All entries in the table below, the extinction coefficient at 589 nm and reflectance at 589 nm of 7 crystals of four elements, are results of calculations with r2SCAN (shifted to the B1WC gap) performed in VASP.

| crystal | structure | extinction coefficient at 589 nm | reflectance at 589 nm (%) |
|---|---|---|---|
| Mg4ZnCdO6 | P-3m1 | 0.000 | 8.79 |
| Mg4ZnHgO6 | P-3m1 | 0.000 | 12.07 |
| Mg5HgSe2S4 | P3m1 | 0.004 | 15.54 |
| AlGa4In3N8 | Pm | 0.113 | 19.47 |
| Ga2TeSeS | Cc | 0.000 | 20.91 |
| AlGa4In3P8 | Pm | 0.040 | 27.69 |
| AlGa4In3As8 | Pm | 0.277 | 32.61 |

- In this set, no crystal exceeds AlGa4In3As8 in reflectance at 589 nm (32.61 %), and none falls below Mg4ZnCdO6 (8.79 %).
- The reflectance at 589 nm and the extinction coefficient at 589 nm broadly go together: where the reflectance at 589 nm is higher, the extinction coefficient at 589 nm is usually higher as well.
- One exception is Ga2TeSeS: its reflectance at 589 nm of 20.91 % is higher than that of Mg5HgSe2S4 (15.54 %), but its extinction coefficient at 589 nm, 0.000, is lower than the 0.004 of Mg5HgSe2S4.
- Along AlGa4In3N8 19.47 %, AlGa4In3P8 27.69 %, AlGa4In3As8 32.61 %, in which one element descends its group of the periodic table, the reflectance at 589 nm goes up with every step.
- A useful split is between the 4 crystals that contain gallium and the others. The mean reflectance at 589 nm is 25.17 % for the former and 12.13 % for the latter.